## Crystals of two elements, refractive index at 193 nm, elastic constant C33 and elastic constant C44

11 crystals of two elements, refractive index at 193 nm, elastic constant C33 and elastic constant C44. All values calculated with r2SCAN in VASP.

```
crystal           refractive index at 193 nm  C33 (GPa)  C44 (GPa)
MoSi2 (P6_222)                          2.53        447        156
WSi2 (P6_222)                           2.56        446        155
BeO (P4_2/mnm)                          1.80        482        139
SiC (P3m1)                              3.90        561        135
AlN (wurtzite)                          2.76        387        124
RuO2 (rutile)                           2.01        576        122
IrPb (NiAs type)                        1.23        241         82
SiO2 (P3_221)                           1.67        107         59
TiO2 (I4_1/amd)                         1.89        208         51
PbO2 (rutile)                           1.70        303         51
AlAs (wurtzite)                         1.49        162         36
```

As a tendency, elastic constant C33 is higher in crystals whose refractive index at 193 nm is higher. The tendency does not hold for AlN and BeO. Although the refractive index at 193 nm of AlN (2.76) is higher than that of BeO (1.80), its elastic constant C33 (387 GPa) is lower than that of BeO (482 GPa).